Mean nearest-neighbour distance and formation energy across crystals that contain titanium

We look at 14 crystals that contain titanium. Their mean nearest-neighbour distance and formation energy were calculated with PET-OMat-S. The code was UPET. These results say nothing about whether each crystal can be made. Some of them exist only on paper.

```
crystal       structure  mean nearest-neighbour distance (Å)  formation energy (eV/atom)
Ti2TaPd3Ge3        Amm2                               2.5724                     −0.5670
ZrHfTiN3           I4mm                               2.1945                     −1.7798
ZrTi6MoS16         Immm                               2.3813                     −1.0977
TiCu            WC type                               2.7078                      0.0927
TiTa2CrN4          P3m1                               1.9637                     −0.8584
ZrHfTi2N4          Cmmm                               2.2050                     −1.7562
TiFeCoPt           P4mm                               2.5194                     −0.3655
TiTaC              Cmmm                               2.1363                     −0.6233
BaTiAg2S4          I222                               2.4615                     −1.0807
ZrTiS2             P4mm                               2.5527                     −1.3676
TiNbMoC2            R3m                               2.1402                     −0.5288
ZrTiN2             R-3m                               2.1956                     −1.7516
ScHf3Ti4Si8          Pm                               2.5336                     −0.7742
TiPt3        Cu3Au type                               2.7896                     −0.8625
```

The formation energy ranges from −1.7798 eV/atom for ZrHfTiN3 to 0.0927 eV/atom for TiCu. Formation energy does not tell us much about mean nearest-neighbour distance here. There is no clear pattern. 5 crystals here contain zirconium. Their mean formation energy is −1.5506 eV/atom. For the others, it is −0.6186 eV/atom. Compare TiTa2CrN4 and TiPt3. The formation energy is almost equal (−0.8584 eV/atom, −0.8625 eV/atom). The mean nearest-neighbour distance is not (1.9637 Å, 2.7896 Å).